**Longitudinal speed of sound, lattice parameter a and elastic constant C44 of crystals of the NiAs type**

The longitudinal speed of sound, lattice parameter a and elastic constant C44 of 13 crystals of the NiAs type follow. They were calculated with UPET, using PET-OMAD-S.

```
crystal  longitudinal speed of sound (km/s)  a (Å)  C44 (GPa)
ScS                                    6.80   3.56       86.6
VAs                                    6.23   3.23      182.2
TiO                                    9.08   2.73      191.9
SrO                                    5.40   3.52       36.0
NiS                                    5.38   3.40       10.1
AlRh                                   5.72   2.89       69.7
TaN                                    6.07   2.90      216.3
ScTe                                   4.10   4.04       62.4
ScSe                                   5.14   3.74       74.1
CdSe                                   3.49   3.99        6.8
NbAs                                   5.78   3.40      167.1
VP                                     7.92   3.08      228.8
HfN                                    5.66   3.12      139.2
```

- The highest longitudinal speed of sound belongs to TiO, at 9.08 km/s. The lowest longitudinal speed of sound belongs to CdSe, at 3.49 km/s.
- There is a positive tendency. Where the longitudinal speed of sound is higher, the elastic constant C44 is mostly higher too.
- Not every pair fits. For ScS the longitudinal speed of sound is 6.80 km/s and the elastic constant C44 is 86.6 GPa. For TaN they are 6.07 km/s and 216.3 GPa. The elastic constant C44 of ScS is lower, although its longitudinal speed of sound is higher.